**Results for crystals of space group P-3m1: Poisson's ratio, longitudinal speed of sound and mean nearest-neighbour distance**

We have now completed PET-OMAD-S calculations in UPET 0.3.1 for 14 crystals of space group P-3m1, and the table below gives the resulting Poisson's ratio, longitudinal speed of sound and mean nearest-neighbour distance for each of them.

| crystal | Poisson's ratio | longitudinal speed of sound (km/s) | mean nearest-neighbour distance (Å) |
|---|---|---|---|
| ZrTaC2 | 0.232 | 6.8 | 2.260 |
| Mg2AlGaAu4 | 0.330 | 3.8 | 2.691 |
| Zr3CN2 | 0.240 | 7.7 | 2.278 |
| Zr2MoN3 | 0.364 | 6.8 | 2.216 |
| Sn3TeSe2 | 0.286 | 3.5 | 3.006 |
| Hf2AlRu3 | 0.288 | 5.2 | 2.667 |
| Zr2VC3 | 0.217 | 8.4 | 2.217 |
| Hf2MoN3 | 0.350 | 5.6 | 2.196 |
| Ba2SrHg3 | 0.272 | 2.4 | 3.452 |
| Ti2MoN3 | 0.312 | 8.1 | 2.102 |
| ZrHfTiN3 | 0.260 | 6.9 | 2.191 |
| CsRb2I3 | 0.242 | 2.2 | 3.787 |
| Nb2VC3 | 0.267 | 8.2 | 2.155 |
| Sr2CaO3 | 0.239 | 6.2 | 2.488 |

Among these crystals, Zr2VC3 has the highest longitudinal speed of sound, at 8.4 km/s, while CsRb2I3 has the lowest, at 2.2 km/s. As the longitudinal speed of sound becomes higher, the mean nearest-neighbour distance generally becomes smaller, though a few crystals may depart from this pattern. This tendency does not hold everywhere. Zr3CN2 has a higher longitudinal speed of sound than Hf2MoN3 (7.7 km/s against 5.6 km/s), yet its mean nearest-neighbour distance of 2.278 Å is larger than the 2.196 Å of Hf2MoN3. Along Ti2MoN3 8.1 km/s, Zr2MoN3 6.8 km/s, Hf2MoN3 5.6 km/s, where only one element is replaced by the next one down its group, each step brings a drop in the longitudinal speed of sound. Taking the mean longitudinal speed of sound separately, we obtain 7.8 km/s for the 4 crystals that contain carbon and 5.1 km/s for all others.